For 7 crystals that contain selenium, the table gives density, mean nearest-neighbour distance and minimum direct gap. The values come from LDA calculations that I run in SIESTA.

| crystal | structure | density (g/cm³) | mean nearest-neighbour distance (Å) | minimum direct gap (eV) |
|---|---|---|---|---|
| Li2H2SeO | Pm | 2.7 | 1.4770 | 2.69 |
| MgZnSe2 | P6_3mc | 4.3 | 2.4686 | 1.70 |
| BSe | P-3m1 | 4.6 | 1.8945 | 3.06 |
| ZrSeS2 | Pm | 4.6 | 2.4103 | 0.60 |
| Ga4In4Se5S3 | P3m1 | 5.1 | 2.5074 | 0.52 |
| ScPbSe2I | I-4m2 | 5.4 | 2.7445 | 1.02 |
| Mo2Se3S | P-6m2 | 6.7 | 2.4938 | 0.80 |

Crystals with a larger mean nearest-neighbour distance mostly have a higher density as well, though not without exception. Against this tendency, MgZnSe2 has a larger mean nearest-neighbour distance than BSe (2.4686 Å against 1.8945 Å) and yet a lower density (4.3 g/cm³ against 4.6 g/cm³). Of the crystals in the table, 3 contain sulfur. Their mean density is 5.5 g/cm³, against 4.2 g/cm³ for the others.